Crystals that contain hafnium: minimum direct gap and formation energy

In the table below, 13 crystals that contain hafnium are listed together with their minimum direct gap and formation energy, which were calculated with LDA using GPAW.

```
crystal	minimum direct gap (eV)	formation energy (eV/atom)
HfSnS3 (Pnma)	0.684	-1.25
HfGeO4 (P-4m2)	1.169	-2.71
HfS2 (CdI2 type)	1.563	-1.71
HfSiO4 (Cmmm)	1.746	-3.28
ZrHfPb2O6 (P4mm)	2.555	-2.81
SrHfTiPbO6 (F-43m)	2.615	-3.15
Hf2CN4 (P-3m1)	2.665	-1.39
ScHf2NbO8 (Cmm2)	2.711	-3.63
Sr3ZrHf2O9 (P4/mmm)	3.702	-3.67
Hf4TiSi2SnO16 (P-4m2)	3.769	-3.30
HfTl4SnF12 (P-3m1)	4.081	-2.71
ZrHfO4 (P-4m2)	4.344	-3.87
Hf3GeO8 (P-43m)	4.373	-3.44
```

As a rule, the crystals with the larger minimum direct gap are those with the lower formation energy. An exception is found in HfTl4SnF12 and HfSiO4: HfTl4SnF12 has the larger minimum direct gap of the two (4.081 eV against 1.746 eV), yet its formation energy is higher than that of HfSiO4 (-2.71 eV/atom against -3.28 eV/atom). Similarly, the tendency is not reproduced in the comparison of Hf2CN4 with HfGeO4. Of the two, Hf2CN4 has the larger minimum direct gap (2.665 eV, compared with 1.169 eV for HfGeO4), while its formation energy (-1.39 eV/atom) is higher than that of HfGeO4 (-2.71 eV/atom). The minimum direct gap is nearly the same for SrHfTiPbO6 and Hf2CN4, at 2.615 eV and 2.665 eV. Their formation energy, however, is -3.15 eV/atom and -1.39 eV/atom. In this set, the formation energy is highest for HfSnS3 and lowest for ZrHfO4, with values of -1.25 eV/atom and -3.87 eV/atom. The 9 crystals that contain oxygen have a mean formation energy of -3.32 eV/atom, the others one of -1.76 eV/atom.

Some of the crystals considered here exist only on paper, and calculations of this kind give no indication of whether all of them can be made.